**Computed mean nearest-neighbour distance and density of crystals of space group P6_3/mmc**

The table covers 11 crystals of space group P6_3/mmc. Their mean nearest-neighbour distance and density were not measured but calculated, using PET-OMAD-S as implemented in UPET. The mean atomic mass was worked out from the formula and was not part of the computed results.

```
crystal  mean atomic mass (u)  mean nearest-neighbour distance (Å)  density (g/cm³)
TiCoSn                   75.2                                2.591             8.30
LaSeF                    79.0                                2.673             6.16
InCN2                    38.7                                1.541             4.51
Rh5B4                    62.0                                2.113             9.74
ScSn3                   100.3                                3.106             7.00
Sr3Ca                    75.7                                4.071             2.57
V2AlC                    35.2                                2.177             5.01
AlCuSe2                  62.1                                2.312             4.78
AlInO3                   38.0                                1.942             5.76
CsO                      74.5                                2.271             5.12
KHgSb                   120.5                                3.098             5.93
```

The mean nearest-neighbour distance was largest for Sr3Ca and smallest for InCN2, with values of 4.071 Å and 1.541 Å. In most pairs of crystals, the one with the higher mean atomic mass also had the larger mean nearest-neighbour distance. An example that did not follow was InCN2 against V2AlC. The mean atomic mass was 38.7 u for InCN2 and 35.2 u for V2AlC, yet the mean nearest-neighbour distance of InCN2 (1.541 Å) was smaller than that of V2AlC (2.177 Å). A close match in mean atomic mass (75.2 u for TiCoSn, 75.7 u for Sr3Ca) did not carry over to the mean nearest-neighbour distance, which was 2.591 Å and 4.071 Å respectively.